Fermi velocity, product of resistivity and mean free path and Drude plasma energy of crystals of the CsCl type: Calculated Values

Calculated with PBE in FLEUR MaX-R8.1, the Fermi velocity, product of resistivity and mean free path and Drude plasma energy of 9 crystals of the CsCl type are collected in the table below. Before these calculations, all structures had been relaxed with PBEsol. Of the quantities shown, the mean atomic mass is the one set by the formula alone.

```
crystal  mean Fermi velocity (×10⁵ m/s)  mean atomic mass (u)  resistivity × mean free path (×10⁻¹⁶ Ω m²)  Drude plasma energy (eV)
GaCo                              2.614                  64.3                                      13.971                       4.2
YTl                               3.608                 146.6                                      20.312                       3.9
TaNb                              5.426                 136.9                                       3.961                       9.2
YAu                               6.086                 142.9                                      11.761                       5.4
ReW                               6.407                 185.0                                       4.882                       8.7
CaPd                              6.425                  73.2                                      16.308                       4.8
MgPd                              7.878                  65.4                                       7.999                       7.6
NbMo                              8.594                  94.4                                       6.230                       8.5
ZrOs                              9.441                 140.7                                      16.736                       5.2
```

In most pairs, the crystal with the higher Drude plasma energy has the smaller product of resistivity and mean free path. Compare ZrOs with GaCo: the Drude plasma energy is 5.2 eV against 4.2 eV, while the product of resistivity and mean free path is 16.736 ×10⁻¹⁶ Ω m² against 13.971 ×10⁻¹⁶ Ω m², so ZrOs has the larger product of resistivity and mean free path despite the higher Drude plasma energy.